Computed degree of spin polarisation near the Fermi level and volume per atom for crystals that contain magnesium

Listed below are 7 crystals that contain magnesium with their degree of spin polarisation near the Fermi level and volume per atom, all calculated with PBE using the unnamed code.

```json
[
  {"crystal": "Mg3Cu2O5", "structure": "Immm", "degree of spin polarisation (%)": 87.27, "volume per atom (Å³)": 9.679},
  {"crystal": "Mg2ZnCuO4", "structure": "R3m", "degree of spin polarisation (%)": 99.95, "volume per atom (Å³)": 9.799},
  {"crystal": "Mg4CuO5", "structure": "R-3m", "degree of spin polarisation (%)": 100.00, "volume per atom (Å³)": 9.665},
  {"crystal": "CeMgBiSb", "structure": "P4/nmm", "degree of spin polarisation (%)": 83.44, "volume per atom (Å³)": 28.361},
  {"crystal": "Mg2ZrVS6", "structure": "R3", "degree of spin polarisation (%)": 100.00, "volume per atom (Å³)": 19.972},
  {"crystal": "Sr2MgReS6", "structure": "I4/m", "degree of spin polarisation (%)": 47.02, "volume per atom (Å³)": 21.908},
  {"crystal": "GdMgHgPt", "structure": "F-43m", "degree of spin polarisation (%)": 5.69, "volume per atom (Å³)": 21.437}
]
```

The volume per atom ranges from 9.665 Å³ for Mg4CuO5 to 28.361 Å³ for CeMgBiSb. As a tendency, the volume per atom and the degree of spin polarisation near the Fermi level move in opposite directions. Compared with GdMgHgPt, CeMgBiSb goes against the tendency. Its volume per atom is larger (28.361 Å³ against 21.437 Å³), but its degree of spin polarisation near the Fermi level is higher (83.44 % against 5.69 %). The tendency likewise fails for Mg2ZrVS6 and Mg3Cu2O5. With 19.972 Å³, Mg2ZrVS6 exceeds Mg3Cu2O5 (9.679 Å³) in volume per atom, yet the degree of spin polarisation near the Fermi level of Mg2ZrVS6 (100.00 %) is higher than that of Mg3Cu2O5 (87.27 %). Crystals that contain oxygen, 3 in number, have a mean volume per atom of 9.714 Å³, while the rest average 22.919 Å³.

A calculated result does not prove that a crystal can be made. Some of the crystals in this set exist only on paper.